## Net spin moment per atom outside the frozen 4f shells and volume per atom across crystals of four elements, calculated values

This memo covers 7 crystals of four elements. For each one the table gives the net spin moment per atom outside the frozen 4f shells and volume per atom, calculated with PBE+U in VASP 6.6.1.

| crystal | structure | net moment per atom, without frozen 4f (μB) | volume per atom (Å³) |
|---|---|---|---|
| PrSm2NiO6 | Cmc2_1 | 0.3 | 14.78 |
| DyVTlO4 | P4/nmm | 0.0 | 14.97 |
| SrSm3Mn4O12 | Pm | 0.8 | 11.94 |
| Sr2PrCr3O8 | P4/mmm | 0.0 | 13.15 |
| GdTmFe2Ni8 | Pmm2 | 0.1 | 13.79 |
| Rb3ErV2O8 | P-3m1 | 0.0 | 18.17 |
| TmV3CdO8 | Cc | 0.3 | 12.64 |

Of all entries, Rb3ErV2O8 shows the largest volume per atom (18.17 Å³), while SrSm3Mn4O12 shows the smallest volume per atom (11.94 Å³). I see a tendency for the net spin moment per atom outside the frozen 4f shells to run against the volume per atom: where the volume per atom is larger, the net spin moment per atom outside the frozen 4f shells is mostly smaller. One exception is PrSm2NiO6: its volume per atom is larger than that of Sr2PrCr3O8 (14.78 Å³ against 13.15 Å³), yet its net spin moment per atom outside the frozen 4f shells is larger (0.3 μB against 0.0 μB). Crystals that contain vanadium (3 of them) average 15.26 Å³ in volume per atom, while the remaining ones average 13.41 Å³.